**Results for crystals of space group R3m: mean nearest-neighbour distance, minimum direct gap and density**

The mean nearest-neighbour distance, minimum direct gap and density of 18 crystals of space group R3m were computed in SIESTA 5.4.2 at the PBE+D3 level and are listed here.

| crystal | mean nearest-neighbour distance (Å) | minimum direct gap (eV) | density (g/cm³) |
|---|---|---|---|
| Cd5Te4Se | 2.7763 | 0.5 | 5.7 |
| Mg5Te4Se | 2.7302 | 2.1 | 3.7 |
| InAlSb2 | 2.7255 | 0.4 | 4.9 |
| MgHgTeSe | 2.6720 | 0.5 | 5.9 |
| GaInSe2 | 2.5950 | 0.2 | 5.1 |
| Ga2TeSe | 2.5335 | 0.4 | 5.1 |
| MgZn3CdSe5 | 2.5021 | 1.1 | 4.8 |
| Ga2In3AsP4 | 2.4723 | 0.4 | 4.6 |
| ZnIn2S4 | 2.4665 | 0.3 | 4.3 |
| Al5As3P2 | 2.4174 | 2.2 | 3.1 |
| Al2AsP | 2.4077 | 2.2 | 3.0 |
| GaS | 2.3663 | 1.6 | 3.8 |
| Al7BP8 | 2.3042 | 1.0 | 2.4 |
| LuAuH2F2 | 2.0351 | 0.5 | 8.1 |
| Mg3Al2O6 | 1.9339 | 3.6 | 3.1 |
| SiC | 1.8975 | 2.9 | 3.2 |
| CsClO3 | 1.8661 | 4.8 | 3.7 |
| KClO3 | 1.8066 | 4.5 | 2.6 |

The largest minimum direct gap in the table belongs to CsClO3, at 4.8 eV, and the smallest to GaInSe2, at 0.2 eV. Crystals with a higher density mostly have a smaller minimum direct gap. Compare CsClO3 with Al7BP8: the density is 3.7 g/cm³ against 2.4 g/cm³, while the minimum direct gap is 4.8 eV against 1.0 eV, so CsClO3 has the larger minimum direct gap despite the higher density. A mean minimum direct gap of 4.3 eV holds for the 3 crystals that contain oxygen. The remaining ones average 1.1 eV.